Here we compare 9 crystals of space group Pm-3m. We calculate their volume per atom and density with SevenNet-0, using SevenNet.

```
crystal   volume per atom (Å³)  density (g/cm³)
MgZn3Se4                  19.9             5.61
YIn3N4                    13.6             7.46
Al4As3P                   18.1             4.18
MgZn3O4                   10.1             5.87
Ge                        19.5             6.17
LuRu3C                    14.1            11.53
MgZn3S4                   17.0             4.25
SnPb3S4                   26.5             6.80
Mg3CuO4                    9.6             4.35
```

We see no clear link between the volume per atom and the density here. Mean atomic mass over volume per atom gives the density. For masses in u and volumes in Å³, the conversion to g/cm³ uses a factor of 1.6605. The density is highest for LuRu3C and lowest for Al4As3P: 11.53 g/cm³ against 4.18 g/cm³. The 4 crystals that contain magnesium have a mean density of 5.02 g/cm³, while the others average 7.23 g/cm³.